# Effective hole mass and formation energy calculated for crystals that contain silver

We calculated the effective hole mass and formation energy of 7 crystals that contain silver with PBE in VASP 6.6.1. The table gives the values. The column for mean atomic mass was filled in from the formulas, not from the calculations.

| crystal | structure | hole mass (mₑ) | formation energy (eV/atom) | mean atomic mass (u) |
|---|---|---|---|---|
| Ag2ClF | P4/mmm | 0.68 | −0.681 | 68 |
| NaAgPdH4 | P4/nmm | 0.80 | −0.026 | 34 |
| AlAgSi2N4 | I-4 | 1.05 | −0.749 | 31 |
| K8Ag2Au2BiSb3 | Cm | 1.22 | −0.449 | 94 |
| LuGaAg2O4 | P-1 | 1.38 | −1.764 | 66 |
| Li4AgBr5 | R-3m | 1.46 | −1.362 | 54 |
| K2TaAgS4 | Fddd | 1.48 | −1.041 | 62 |

The formation energy ranged from −1.764 eV/atom for LuGaAg2O4 to −0.026 eV/atom for NaAgPdH4, so these two crystals had the lowest and the highest formation energy in the set. A higher formation energy tended to go with a smaller effective hole mass in this set. The tendency did not hold for K2TaAgS4 and LuGaAg2O4. Although the formation energy of K2TaAgS4 was higher (−1.041 eV/atom, compared with −1.764 eV/atom), its effective hole mass came out larger (1.48 mₑ, compared with 1.38 mₑ).

The results did not tell us which of these crystals can actually be made, and some of them have so far existed only on paper.